Computed minimum direct gaps of crystals that contain silicon

For 8 crystals that contain silicon we calculated the minimum direct gaps with rSCAN in Quantum ESPRESSO, and the table collects the results. The geometry of each crystal comes from an earlier relaxation with r2SCAN. We didn't compute the mean atomic mass. It is set by the formula of each crystal.

| crystal | structure | mean atomic mass (u) | minimum direct gap (eV) |
|---|---|---|---|
| AuSi2N3 | Cmc2_1 | 49.2 | 1.99 |
| SiO2 | rutile | 20.0 | 6.20 |
| SiO2 | P3_121 | 20.0 | 6.75 |
| SiO2 | Ama2 | 20.0 | 6.30 |
| K3SiH7 | P4/mbm | 13.9 | 3.45 |
| SiO2 | P4_12_12 | 20.0 | 6.23 |
| CrSi2 | P6_222 | 36.1 | 0.72 |
| Rb3SiH7 | P4/mbm | 26.5 | 3.44 |

As a rough pattern, crystals with a larger minimum direct gap tend to have a lower mean atomic mass, though not every pair follows it. SiO2 (P3_121) and K3SiH7 go against the trend. SiO2 (P3_121) has the larger minimum direct gap of the two (6.75 eV versus 3.45 eV), but its mean atomic mass of 20.0 u is higher than the 13.9 u we get for K3SiH7. Of all the crystals here, SiO2 (P3_121) has the largest minimum direct gap, at 6.75 eV, and CrSi2 has the smallest, at 0.72 eV. Group the crystals into those that contain oxygen, 4 of them, and the others. The mean minimum direct gap is 6.37 eV for the first group and 2.40 eV for the second.